Here are the volume per atom, formation energy and density I got for 12 crystals of two elements. All values were calculated in Quantum ESPRESSO with PBE+D3(BJ).

| crystal | structure | volume per atom (Å³) | formation energy (eV/atom) | density (g/cm³) |
|---|---|---|---|---|
| H2O | C222_1 | 8.525 | −1.0440 | 1.170 |
| Al2O3 | R-3c | 8.632 | −3.0635 | 3.923 |
| CuO2 | Cmcm | 9.666 | −0.0213 | 5.471 |
| PbO | NiAs type | 17.515 | −0.9137 | 10.580 |
| Au4Ge3 | R-3m | 18.451 | 0.1035 | 12.931 |
| ZnSe2 | Pa-3 | 20.475 | −0.3437 | 6.037 |
| GaS | P6_3/mmc | 21.591 | −0.7337 | 3.914 |
| In2Au | antifluorite | 23.649 | −0.2032 | 9.985 |
| AuBi2 | fluorite | 28.321 | −0.0257 | 12.018 |
| Bi8Te9 | R-3m | 33.531 | −0.2062 | 8.216 |
| NaI | I4_1/amd | 34.894 | −1.3863 | 3.567 |
| SbI4 | Imma | 38.485 | −0.4985 | 5.431 |

- The lowest formation energy belonged to Al2O3 (−3.0635 eV/atom) and the highest formation energy to Au4Ge3 (0.1035 eV/atom).
- Crystals with a higher density mostly had a higher formation energy as well.
- This did not hold for PbO compared with CuO2. With a higher density of 10.580 g/cm³ against 5.471 g/cm³, PbO still had a lower formation energy, −0.9137 eV/atom against −0.0213 eV/atom.
- The comparison of Al2O3 with H2O was one more case that did not follow the trend. The density was higher for Al2O3, at 3.923 g/cm³ compared with 1.170 g/cm³ for H2O, yet the formation energy of Al2O3 was lower, at −3.0635 eV/atom compared with −1.0440 eV/atom.
- Al2O3 and GaS had nearly the same density (3.923 g/cm³ and 3.914 g/cm³) but clearly different formation energy: −3.0635 eV/atom against −0.7337 eV/atom.
- For the 3 crystals that contain gold, the formation energy averaged −0.0418 eV/atom, compared with −0.9123 eV/atom for the remaining ones.